Below are outward shift of the neighbours, maximum shift of a host atom and gap between filled and empty levels of 10 point defects in crystals that contain sulfur, all computed with PBEsol using VASP.

| crystal | crystal structure | defect | mean outward shift of neighbours (Å) | max. shift of a host atom (Å) | gap between filled and empty levels (eV) |
|---|---|---|---|---|---|
| Ag2GeS3 | Cmc2_1 | Ge vacancy, cell of 35 atoms | −0.363 | 0.932 | 0.0 |
| MgZnSeS | P3m1 | Mg vacancy, cell of 35 atoms | −0.264 | 0.342 | 0.0 |
| Zn6SeS5 | P3m1 | S vacancy (site 2 of 5), cell of 35 atoms | −0.262 | 0.530 | 1.5 |
| Na2Be3S4 | P-6m2 | S vacancy (3-fold site), cell of 26 atoms | −0.238 | 0.238 | 1.8 |
| MgZnCd2S4 | P3m1 | Cd vacancy (site 1 of 2), cell of 31 atoms | −0.170 | 0.219 | 0.0 |
| PbSnS2 | Pmmm | S vacancy (next to 6 Pb), cell of 23 atoms | −0.081 | 0.089 | 0.0 |
| Mg2HgSeS2 | P3m1 | Mg vacancy (next to 3 S and 1 Se), cell of 23 atoms | −0.081 | 0.375 | 0.0 |
| NaHS | P2_1/m | H vacancy, cell of 35 atoms | 0.005 | 0.181 | 0.1 |
| HfSnS4 | Imma | Sn-on-Hf antisite, cell of 24 atoms | 0.025 | 0.046 | 0.4 |
| Li2AlInS4 | I-4 | In-on-Al antisite, cell of 32 atoms | 0.189 | 0.190 | 2.7 |

With 0.932 Å, the Ge vacancy in Ag2GeS3 tops the table in maximum shift of a host atom. At the bottom is the Sn-on-Hf antisite in HfSnS4, with 0.046 Å. Where the outward shift of the neighbours is larger, the maximum shift of a host atom is usually smaller. This does not hold for the Mg vacancy in Mg2HgSeS2 and the S vacancy in Na2Be3S4. Although the Mg vacancy in Mg2HgSeS2 has the larger outward shift of the neighbours (−0.081 Å against −0.238 Å), its maximum shift of a host atom of 0.375 Å is larger than the 0.238 Å of the S vacancy in Na2Be3S4. The In-on-Al antisite in Li2AlInS4 is another exception: its outward shift of the neighbours is larger than that of the S vacancy in PbSnS2 (0.189 Å against −0.081 Å), yet its maximum shift of a host atom is larger (0.190 Å against 0.089 Å).